Indium-doped crystals, calculated distance to the site's neighbours, density of states near the Fermi level and change in volume per atom

This table holds calculated distance to the site's neighbours, density of states near the Fermi level and change in volume per atom for 7 indium-doped crystals. The method was PBE, and the program was VASP 6.6.1.

\begin{tabular}{lrrrrr}
\hline
crystal & crystal structure & defect & mean distance to neighbours (Å) & DOS within 0.4 eV of the Fermi level (states/eV per atom) & change in volume (\%) \\
\hline
CdSnBiP & R3m & In-doped, cell of 28 atoms & 2.517 & 0.2 & -0.5 \\
SiGe2Sn & P3m1 & In-doped, cell of 36 atoms & 2.612 & 0.1 & -0.3 \\
Si3Ge & R-3 & In-doped, cell of 32 atoms & 2.654 & 0.2 & 1.3 \\
AlPt3 & Cu3Au type & In-doped, cell of 32 atoms & 2.838 & 0.6 & 1.4 \\
LiPd3 & Cu3Au type & In-doped, cell of 32 atoms & 2.805 & 0.8 & 1.8 \\
PdPt3Si2 & C222 & In-doped, cell of 24 atoms & 2.788 & 0.4 & 2.4 \\
Pt4SiGe & C2/m & In-doped, cell of 24 atoms & 2.689 & 0.3 & 3.2 \\
\hline
\end{tabular}

A larger distance to the site's neighbours usually goes with a higher density of states near the Fermi level in this table. Compare In-doped SiGe2Sn and In-doped CdSnBiP. In-doped SiGe2Sn has the larger distance to the site's neighbours, 2.612 Å against 2.517 Å. Its density of states near the Fermi level, 0.1 states/eV per atom, is still lower than the 0.2 states/eV per atom of In-doped CdSnBiP.

Top of the range in distance to the site's neighbours: In-doped AlPt3, 2.838 Å. Bottom: In-doped CdSnBiP, 2.517 Å. Mean distance to the site's neighbours: 2.772 Å for the 3 crystals that contain platinum, 2.647 Å for the others.